This table gives calculated values of the formation energy and mean nearest-neighbour distance for 17 crystals of three elements. All calculations were carried out with PBEsol in Quantum ESPRESSO 7.5.

| crystal | structure | formation energy (eV/atom) | mean nearest-neighbour distance (Å) |
|---|---|---|---|
| LiTlGe | P6_3mc | −0.058 | 2.7710 |
| TlCu2Se2 | I4/mmm | −0.231 | 2.6115 |
| TaAlNi | Cmmm | −0.246 | 2.6709 |
| Cu4IBr3 | P-43m | −0.305 | 2.4492 |
| Ta3B2C | Amm2 | −0.379 | 1.9585 |
| Sn4SeS3 | Pm-3m | −0.444 | 2.8989 |
| Zn2SeS | P-6m2 | −0.448 | 2.5657 |
| Cd4HgSe5 | Cm | −0.482 | 2.6389 |
| CdZnS2 | P-6m2 | −0.532 | 2.4223 |
| CoWP | Pnma | −0.540 | 2.2325 |
| NaClO4 | Cmcm | −0.688 | 1.6170 |
| TiAl3Ru4 | Im-3m | −0.691 | 2.5918 |
| Nb7CrN8 | P-3m1 | −1.126 | 2.1710 |
| SnS2O6 | Pa-3 | −1.318 | 1.6079 |
| Nb3N2O3 | Cmc2_1 | −1.848 | 1.9653 |
| MgHgF3 | cubic perovskite | −2.388 | 2.1631 |
| Y2ZrO5 | C2/c | −3.583 | 2.1127 |

As the mean nearest-neighbour distance becomes larger, the formation energy mostly becomes higher too, with some exceptions. The trend does not hold everywhere. Compare TiAl3Ru4 and Ta3B2C, with a mean nearest-neighbour distance of 2.5918 Å and 1.9585 Å respectively. Although TiAl3Ru4 has the larger mean nearest-neighbour distance, its formation energy of −0.691 eV/atom is lower than the −0.379 eV/atom found for Ta3B2C.

Another pair that breaks the pattern is Sn4SeS3 and TlCu2Se2. Although Sn4SeS3 has the larger mean nearest-neighbour distance, at 2.8989 Å compared with 2.6115 Å, its formation energy of −0.444 eV/atom is lower than that of TlCu2Se2, which is −0.231 eV/atom. Sn4SeS3 has the largest mean nearest-neighbour distance in the table, at 2.8989 Å, whereas the smallest mean nearest-neighbour distance belongs to SnS2O6, at 1.6079 Å.